For 15 crystals that contain titanium, the minimum direct gaps below were calculated with AM05 using VASP 6.6.1. All calculations use structures relaxed earlier with r2SCAN. The mean atomic mass is taken from the formula, not from any calculation.

\begin{tabular}{lrr}
\hline
crystal & minimum direct gap (eV) & mean atomic mass (u) \\
\hline
Ti2AlCuO6 (R3) & 1.1 & 28 \\
Ti3N2O3 (Cmcm) & 1.5 & 27 \\
SrTiAl2O6 (I-42m) & 1.6 & 29 \\
Ba3ZrTi2O9 (P4mm) & 2.0 & 50 \\
CaTi2PbO6 (P4/mmm) & 2.0 & 44 \\
BaCaTi2O6 (P4/mmm) & 2.0 & 37 \\
HfTi2Pb3O9 (Cmmm) & 2.1 & 69 \\
SrCaTi2O6 (I-42m) & 2.1 & 32 \\
TiWO5 (C2) & 2.1 & 45 \\
ZrTiPb2O6 (Pmm2) & 2.3 & 65 \\
Ti2SnPb3O9 (Cmmm) & 2.4 & 65 \\
Zr2HfTiO8 (P2/m) & 2.4 & 45 \\
Zr2TiPb3O9 (Amm2) & 2.9 & 66 \\
TiO2 (C2/m) & 2.9 & 27 \\
TiO2 (P3\_121) & 3.5 & 27 \\
\hline
\end{tabular}

No clear link between minimum direct gap and mean atomic mass appears here. The minimum direct gap ranges from 1.1 eV for Ti2AlCuO6 to 3.5 eV for TiO2 (P3_121).